Listed here are 11 tellurium-doped crystals together with their distance to the site's neighbours and change in volume per atom, each value having been calculated at the PBEsol level in VASP 6.6.1.

| crystal | crystal structure | defect | mean distance to neighbours (Å) | change in volume (%) |
|---|---|---|---|---|
| AlGa2SbAs2 | P3m1 | Te-doped, cell of 24 atoms | 2.737 | 3.0 |
| GaInAsP | Cm | Te-doped, cell of 24 atoms | 2.776 | 2.6 |
| Ga2SbAs | P-4m2 | Te-doped, cell of 32 atoms | 2.748 | 2.6 |
| MgCd3S4 | P2_1/m | Te-doped, cell of 32 atoms | 2.850 | 2.5 |
| Al2In2AsN3 | Pm | Te-doped, cell of 32 atoms | 2.636 | 2.3 |
| Al2Ga5As6P | R3m | Te-doped, cell of 42 atoms | 2.681 | 2.2 |
| CaCl2 | fluorite | Te-doped, cell of 48 atoms | 3.111 | 1.8 |
| Al4SbAsP2 | Pmm2 | Te-doped, cell of 32 atoms | 2.704 | 1.2 |
| Al4PN3 | P3m1 | Te-doped, cell of 32 atoms | 2.616 | 1.2 |
| Al3In2Sb2As3 | R3m | Te-doped, cell of 30 atoms | 2.815 | 0.6 |
| AgI | I4/mmm | Te-doped, −0.8% biaxial strain in the (001) plane, cell of 32 atoms | 2.856 | -0.5 |

Of all the entries, Te-doped CaCl2 shows the largest distance to the site's neighbours (3.111 Å) and Te-doped Al4PN3 the smallest (2.616 Å). Within this set, the change in volume per atom does not follow the distance to the site's neighbours in any recognizable way. With distances to the site's neighbours of 2.850 Å and 2.856 Å, Te-doped MgCd3S4 and Te-doped AgI are almost alike in this respect, whereas their changes in volume per atom, 2.5 % and -0.5 %, are clearly apart. For the 6 crystals that contain aluminium, the distance to the site's neighbours averages 2.698 Å. The other crystals have a mean value of 2.868 Å.